### Densities of crystals of two elements

For this table we took 19 crystals of two elements and ran PBE calculations in the unnamed code to get their densities. The mean atomic mass in the table was not a calculated result. It followed directly from the formula.

```json
[
  {"crystal": "ScB4", "structure": "P4/mmm", "mean atomic mass (u)": 17.6, "density (g/cm³)": 3.1},
  {"crystal": "Be3S2", "structure": "R-3m", "mean atomic mass (u)": 18.2, "density (g/cm³)": 2.4},
  {"crystal": "MgO", "structure": "P-3m1", "mean atomic mass (u)": 20.2, "density (g/cm³)": 3.4},
  {"crystal": "NiSi", "structure": "P4/mmm", "mean atomic mass (u)": 43.4, "density (g/cm³)": 6.4},
  {"crystal": "CsH2", "structure": "rutile", "mean atomic mass (u)": 45.0, "density (g/cm³)": 1.6},
  {"crystal": "Ga4O3", "structure": "Pm-3m", "mean atomic mass (u)": 46.7, "density (g/cm³)": 5.5},
  {"crystal": "Nb3Si2", "structure": "P-3m1", "mean atomic mass (u)": 67.0, "density (g/cm³)": 6.2},
  {"crystal": "TiGe4", "structure": "Pm-3m", "mean atomic mass (u)": 67.7, "density (g/cm³)": 4.7},
  {"crystal": "GaAs2", "structure": "P6/mmm", "mean atomic mass (u)": 73.2, "density (g/cm³)": 6.1},
  {"crystal": "K3Os", "structure": "P6_3/mmc", "mean atomic mass (u)": 76.9, "density (g/cm³)": 3.5},
  {"crystal": "Nb2As3", "structure": "P-3m1", "mean atomic mass (u)": 82.1, "density (g/cm³)": 7.1},
  {"crystal": "Bi2H3", "structure": "P6/mmm", "mean atomic mass (u)": 84.2, "density (g/cm³)": 6.9},
  {"crystal": "CsBr2", "structure": "fluorite", "mean atomic mass (u)": 97.6, "density (g/cm³)": 3.2},
  {"crystal": "NbTe", "structure": "P6/mmm", "mean atomic mass (u)": 110.3, "density (g/cm³)": 7.7},
  {"crystal": "ScW", "structure": "P4/mmm", "mean atomic mass (u)": 114.4, "density (g/cm³)": 10.3},
  {"crystal": "PtTe2", "structure": "CdI2 type", "mean atomic mass (u)": 150.1, "density (g/cm³)": 9.6},
  {"crystal": "Ba2Re", "structure": "Pn-3m", "mean atomic mass (u)": 153.6, "density (g/cm³)": 5.9},
  {"crystal": "AgW2", "structure": "R-3m", "mean atomic mass (u)": 158.5, "density (g/cm³)": 14.8},
  {"crystal": "OsTe", "structure": "I4mm", "mean atomic mass (u)": 158.9, "density (g/cm³)": 12.9}
]
```

AgW2 stood out with the highest density of the set, 14.8 g/cm³, and CsH2 with the lowest density, 1.6 g/cm³. On the whole, density and mean atomic mass moved together here. Where the density was higher, the mean atomic mass was mostly higher. One exception was NiSi against CsBr2. NiSi had the higher density (6.4 g/cm³ against 3.2 g/cm³), yet its mean atomic mass was lower, 43.4 u against 97.6 u. The atoms of CsBr2 were heavier than those of NiSi, yet CsBr2 came out less dense. That was because each atom occupied more volume, 51.4 Å³ compared with 11.3 Å³. Averaged over the 3 crystals that contain tellurium, the density came to 10.1 g/cm³, and over the rest to 5.7 g/cm³. As a rule, PBE gives slightly too large volumes and therefore slightly too low densities.